For 8 crystals that contain indium I computed density of states near the Fermi level, product of resistivity and mean free path, minimum optical phonon frequency and Drude plasma energy at the r2SCAN level in the unnamed plane-wave code. The table gives the values.

| crystal | DOS within 0.2 eV of the Fermi level (states/eV per atom) | resistivity × mean free path (×10⁻¹⁶ Ω m²) | min. optical phonon at Γ (cm⁻¹) | Drude plasma energy (eV) |
|---|---|---|---|---|
| In3Ag2 (P-3m1) | 0.37 | 11.1 | 46.6 | 7.551 |
| InCuPd2 (P3m1) | 0.42 | 11.2 | 66.4 | 5.633 |
| InAg (WC type) | 0.26 | 11.5 | 71.5 | 7.572 |
| In2Cd (antifluorite) | 0.37 | 10.2 | 84.9 | 7.984 |
| InAgAuPd (P3m1) | 0.28 | 13.4 | 95.2 | 6.243 |
| Sc3InB (Pm-3m) | 0.79 | 18.6 | 119.4 | 2.796 |
| Zr3In (I4/mmm) | 0.84 | 14.1 | 123.8 | 3.734 |
| Sc3InN (Pm-3m) | 0.47 | 20.0 | 153.4 | 2.953 |

Of all the crystals, Sc3InN has the highest minimum optical phonon frequency, at 153.4 cm⁻¹, and In3Ag2 has the lowest, at 46.6 cm⁻¹. On the whole, a larger product of resistivity and mean free path goes with a higher minimum optical phonon frequency in this table. This does not hold for InCuPd2 and In2Cd. Although InCuPd2 has the larger product of resistivity and mean free path (11.2 ×10⁻¹⁶ Ω m² against 10.2 ×10⁻¹⁶ Ω m²), its minimum optical phonon frequency of 66.4 cm⁻¹ is lower than that of In2Cd, 84.9 cm⁻¹.